## Point defects in crystals that contain silicon: computed density of states near the Fermi level and defect formation energy

Listed below are the density of states near the Fermi level and defect formation energy of 14 point defects in crystals that contain silicon. The values were calculated with VASP 6.6.1 at the PBE level.

```
crystal    crystal structure                                                                       defect  DOS within 0.4 eV of the Fermi level (states/eV per atom)  defect formation energy (eV)
Si3Ge5Sn2                R3m                           Si-on-Sn antisite (next to 4 Ge), cell of 30 atoms                                                      0.072                          −0.2
SnGeSiC                  R3m  Sn-on-Ge antisite, −2% biaxial strain in the (0001) plane, cell of 28 atoms                                                      0.098                           1.1
SiC                     Imm2                                    C vacancy (site 3 of 3), cell of 29 atoms                                                      0.130                           0.0
Si2GeC                Pmn2_1                                           Ge-on-C antisite, cell of 32 atoms                                                      0.167                           0.6
Si13C3                    Pm                                  Si vacancy (site 4 of 13), cell of 31 atoms                                                      0.170                           1.2
Si2Ge5Sn                 R3m                                   Ge vacancy (site 2 of 5), cell of 31 atoms                                                      0.185                           2.2
PdPtSi2               P2_1/m                                                 Pd vacancy, cell of 31 atoms                                                      0.263                           1.7
CoNiSi4                 R-3m                                          Si-on-Co antisite, cell of 36 atoms                                                      0.284                           3.4
TiMo2Si6                C222                                                 Ti vacancy, cell of 35 atoms                                                      0.304                           3.0
W3Si5Ge                 Fmm2                    Si vacancy (next to 3 Ge, 2 Si and 5 W), cell of 26 atoms                                                      0.345                           2.0
NbReSi                 P-62m                                   Si vacancy (9-fold site), cell of 26 atoms                                                      0.457                           2.1
ScNi2Si2              I4/mmm                                          Si-on-Ni antisite, cell of 25 atoms                                                      0.519                           1.2
Zr3Ti2Si3           P6_3/mcm                                                 Ti vacancy, cell of 31 atoms                                                      0.646                           3.1
Ta2Si                 I4/mcm                                          Ta-on-Si antisite, cell of 24 atoms                                                      0.734                           2.2
```

Among the crystals listed, the Ta-on-Si antisite in Ta2Si exhibits the highest density of states near the Fermi level, at 0.734 states/eV per atom, while the Si-on-Sn antisite in Si3Ge5Sn2 exhibits the lowest, at 0.072 states/eV per atom. Crystals with a higher density of states near the Fermi level tend to show a higher defect formation energy as well. An exception is provided by the Si-on-Ni antisite in ScNi2Si2 and the Ge vacancy in Si2Ge5Sn: the Si-on-Ni antisite in ScNi2Si2 has the higher density of states near the Fermi level (0.519 states/eV per atom against 0.185 states/eV per atom), yet its defect formation energy is lower (1.2 eV against 2.2 eV). A mean density of states near the Fermi level of 0.118 states/eV per atom is found for the 3 crystals that contain tin, and of 0.365 states/eV per atom for the others.

The defect energies are calculated for neutral defects, with atoms exchanged with the pure elements.